# Calculated Drude plasma energy and c-axis product of resistivity and mean free path for crystals of space group P4/mmm

This table holds Drude plasma energy and c-axis product of resistivity and mean free path of 8 crystals of space group P4/mmm. Each value is a PBE result from FLEUR.

| crystal | Drude plasma energy (eV) | c-axis product of resistivity and mean free path (×10⁻¹⁶ Ω m²) |
|---|---|---|
| AlAg | 8.5 | 8.28 |
| AuPt | 6.7 | 9.56 |
| AgAu | 8.4 | 10.31 |
| AgPt | 6.7 | 17.20 |
| InSn | 9.9 | 7.60 |
| NiCu | 5.6 | 9.18 |
| AlCu | 8.2 | 6.45 |
| ZnNi | 6.2 | 6.58 |

InSn has the highest Drude plasma energy in the table, 9.9 eV. NiCu has the lowest, 5.6 eV. Sorting by c-axis product of resistivity and mean free path does not bring out any clear order in Drude plasma energy.